Calculated minimum direct gaps of crystals of three elements

The table lists the minimum direct gaps of 15 crystals of three elements, calculated with PBE+D3(BJ) in Quantum ESPRESSO. Structures had been relaxed with PBE before these calculations. Unlike the other columns, the mean atomic mass comes from the formula alone.

| crystal | structure | mean atomic mass (u) | minimum direct gap (eV) |
|---|---|---|---|
| AlHO2 | Pmn2_1 | 15.00 | 5.700 |
| Lu2Si2O7 | C2/m | 47.10 | 4.902 |
| NaLuO2 | I4_1/amd | 57.49 | 4.280 |
| LaIO | P4/nmm | 93.94 | 3.362 |
| Li4AgCl5 | R-3m | 31.29 | 3.345 |
| Ba2Br2O | Cmmm | 90.09 | 3.209 |
| Si3Ge3N8 | Pm | 29.59 | 3.189 |
| Mg2SnO4 | Imma | 33.05 | 2.589 |
| GaBiO3 | R-3c | 65.34 | 2.519 |
| Si5GeN8 | R-3m | 23.22 | 2.389 |
| Al3As2P | P3m1 | 43.63 | 1.987 |
| AlInO3 | Imma | 37.96 | 1.775 |
| ZnGeN2 | Pna2_1 | 41.51 | 1.692 |
| CdZnS2 | Pmc2_1 | 60.48 | 1.408 |
| Zn5Se2S3 | R3m | 58.10 | 1.378 |

Across these crystals, mean atomic mass and minimum direct gap vary without a clear connection. The minimum direct gap ranges from 1.378 eV for Zn5Se2S3 to 5.700 eV for AlHO2.